### Debye temperature and shear modulus in a set of crystals that contain germanium

The Debye temperature and shear modulus shown for the following 11 crystals that contain germanium were obtained by calculation, with MACE-MPA-0 as the method and MACE as the code.

| crystal | elastic Debye temperature (K) | shear modulus (GPa) |
|---|---|---|
| NaAlGe (half-Heusler) | 290 | 18.5 |
| Ge3Sn2C (P3m1) | 236 | 22.9 |
| Mg2Ge (antifluorite) | 389 | 33.5 |
| CaHfRu4Ge4 (C2/m) | 274 | 38.9 |
| Mg4SiGeO8 (P3m1) | 602 | 57.2 |
| CeNi4Ge (Cmmm) | 360 | 59.5 |
| Ti3Ir3Si2Ge (P-62m) | 360 | 74.2 |
| Nb4Co4SiGe3 (P-43m) | 434 | 80.2 |
| Mo3Ge (Pm-3n) | 419 | 94.5 |
| Hf2SiGeO8 (I-4) | 536 | 96.5 |
| Si4GeSn2PbO16 (Cm) | 655 | 111.1 |

Of all entries, NaAlGe shows the lowest shear modulus, 18.5 GPa, while Si4GeSn2PbO16 shows the highest, 111.1 GPa. In most cases, a crystal whose shear modulus is higher also has a higher Debye temperature. For Mo3Ge and Mg4SiGeO8, the relation is reversed. The shear modulus of Mo3Ge is higher (94.5 GPa against 57.2 GPa), but its Debye temperature is lower (419 K against 602 K). On average, the shear modulus is 83.8 GPa for the 5 crystals that contain silicon, and 44.6 GPa for the rest.